# Gap between filled and empty levels and maximum shift of a host atom for a set of point defects in crystals that contain sulfur

The following values of gap between filled and empty levels and maximum shift of a host atom were calculated for 7 point defects in crystals that contain sulfur with vdW-DF-C09, using SIESTA.

```
crystal    crystal structure                                     defect  gap between filled and empty levels (eV)  max. shift of a host atom (Å)
ZrTiS4                 P-3m1        Zr-on-Ti antisite, cell of 24 atoms                                      0.03                           0.09
Sb2S3                   R-3m  S vacancy (6-fold site), cell of 34 atoms                                      0.21                           0.12
MoS2                P6_3/mmc                S vacancy, cell of 23 atoms                                      0.21                           0.04
Pb4Se3S               P4/mmm                S vacancy, cell of 31 atoms                                      0.00                           0.19
PtSnS4                  Imma         S-on-Pt antisite, cell of 24 atoms                                      0.63                           0.09
Sr2Pb2SO3               Fmm2                S vacancy, cell of 31 atoms                                      0.00                           0.57
WMo3Se2S6                 Cm  S vacancy (site 2 of 6), cell of 23 atoms                                      0.31                           0.07
```

The maximum shift of a host atom is mostly smaller where the gap between filled and empty levels is larger, though not in every case. The tendency does not hold for the S-on-Pt antisite in PtSnS4 and the S vacancy in MoS2. Although the S-on-Pt antisite in PtSnS4 has the larger gap between filled and empty levels, 0.63 eV compared with 0.21 eV, its maximum shift of a host atom of 0.09 Å is larger than the 0.04 Å of the S vacancy in MoS2.